Crystals of three elements, computed volume per atom and density

The table holds calculated volume per atom and density of 7 crystals of three elements. Method: PBEsol. Program: Quantum ESPRESSO 7.5. The mean atomic mass follows directly from the formula. It was not calculated.

| crystal | structure | volume per atom (Å³) | mean atomic mass (u) | density (g/cm³) |
|---|---|---|---|---|
| LaInAg2 | Heusler | 22.4 | 117.4 | 8.686 |
| LaCuSb2 | P4/nmm | 24.0 | 111.5 | 7.718 |
| Ba3SiS | Pm-3m | 40.3 | 94.4 | 3.887 |
| Na4I3F | Pm-3m | 29.6 | 61.5 | 3.450 |
| NbAl6W | P4/mmm | 15.2 | 54.8 | 5.982 |
| Hf3Si3N8 | Pm | 13.1 | 52.3 | 6.650 |
| Si2GeN4 | R3m | 8.8 | 26.4 | 4.975 |

Sorted by volume per atom, the crystals show a mostly rising mean atomic mass. A crystal with a larger volume per atom usually has a higher mean atomic mass. Compare Ba3SiS and LaInAg2. For Ba3SiS, the volume per atom is 40.3 Å³, for LaInAg2 it is 22.4 Å³. So the volume per atom of Ba3SiS is larger. But the mean atomic mass of Ba3SiS, 94.4 u, is lower than that of LaInAg2, 117.4 u. Ba3SiS has the largest volume per atom in the table, 40.3 Å³. The smallest volume per atom belongs to Si2GeN4, with 8.8 Å³.